# Calculated density of states near the Fermi level, density and mean nearest-neighbour distance for crystals that contain boron

Below are 8 crystals that contain boron. Their density of states near the Fermi level, density and mean nearest-neighbour distance come from calculations with PBEsol, run in SIESTA.

```
crystal	structure	DOS within 0.2 eV of the Fermi level (states/eV per atom)	density (g/cm³)	mean nearest-neighbour distance (Å)
CrB	Cmcm	0.67	6.383	1.960
MgB2	P6/mmm	0.23	2.629	2.022
TiBeB	P-6m2	0.42	3.894	2.078
LaCo2B2	I4/mmm	0.43	7.194	2.191
GaB3Sb2As2	P3m1	0.04	5.638	2.192
InB4Sb5	Cm	0.10	6.133	2.336
Ga3BSb4	R3m	0.04	5.589	2.516
In2BSb3	I-4m2	0.11	5.830	2.604
```

On the whole, a larger mean nearest-neighbour distance goes with a lower density of states near the Fermi level in this table. A few crystals may not follow this. In2BSb3 and GaB3Sb2As2 go against this tendency. In2BSb3 has the larger mean nearest-neighbour distance of the two (2.604 Å and 2.192 Å), but its density of states near the Fermi level of 0.11 states/eV per atom is higher than that of GaB3Sb2As2, which is 0.04 states/eV per atom. For the density of states near the Fermi level, a mean of 0.07 states/eV per atom holds for the 4 crystals that contain antimony, and a mean of 0.44 states/eV per atom for the others.